Calculated net spin moment per atom and volume per atom for crystals of space group P4/nmm

The table lists the net spin moment per atom and volume per atom of 8 crystals of space group P4/nmm, calculated with PBEsol in VASP. The mean atomic mass follows from the formula of each crystal and therefore does not depend on the calculations.

| crystal | net moment per atom (μB) | volume per atom (Å³) | mean atomic mass (u) |
|---|---|---|---|
| CrWS6 | 0.0 | 27.3 | 53.52 |
| CeAgSb2 | 0.1 | 24.1 | 122.88 |
| MgMnSb2 | 0.0 | 21.6 | 80.69 |
| CeBiS2O | 0.1 | 21.0 | 85.84 |
| LaFeBiO | 0.6 | 20.3 | 104.93 |
| NaNdSO | 0.8 | 18.2 | 53.82 |
| MnInNiAu | 1.0 | 15.5 | 106.36 |
| VMnAs | 0.7 | 13.4 | 60.27 |

With some exceptions, the crystals with larger volumes per atom are those with smaller net spin moments per atom. CeAgSb2 and MgMnSb2 run against this tendency. Although the volume per atom of CeAgSb2 is larger, 24.1 Å³ as against 21.6 Å³, its net spin moment per atom (0.1 μB) is larger than that of MgMnSb2 (0.0 μB).